# How films with (010) faces differ in surface energy and electron affinity

For 11 films with (010) faces, the surface energy and electron affinity shown below come from calculations with PBEsol, run in VASP 6.6.1.

| crystal | crystal structure | film | surface energy (J/m²) | electron affinity (eV) |
|---|---|---|---|---|
| TiO2(010) | P2_1/c | 9.7 Å | 2.2 | 2.2 |
| AlGaIn4N6(010) | Cm | 10.2 Å | 1.6 | 4.5 |
| ZrGeO4(010) | Cmmm | 16.7 Å | 1.2 | 6.2 |
| CaC2(010) | C2/c | 6.1 Å | 1.0 | 3.2 |
| AlGaPN(010) | Cm | 7.0 Å | 0.8 | 3.9 |
| AlGaInP3(010) | Cm | 7.9 Å | 0.8 | 4.2 |
| Ga6As5P(010) | Cm | 11.9 Å | 0.7 | 4.1 |
| Al2GaSb2As(010) | Imm2 | 19.1 Å | 0.7 | 4.3 |
| Sr2CN2Cl2(010) | C2/m | 8.5 Å | 0.4 | 1.6 |
| GaAgTeSe(010) | Cc | 4.3 Å | 0.3 | 3.8 |
| Ag2Se(010) | Cmcm | 15.5 Å | 0.2 | 4.5 |

Looking at surface energy alone, TiO2(010) leads with 2.2 J/m², and Ag2Se(010) trails with 0.2 J/m². Knowing the surface energy of a crystal here says little about its electron affinity.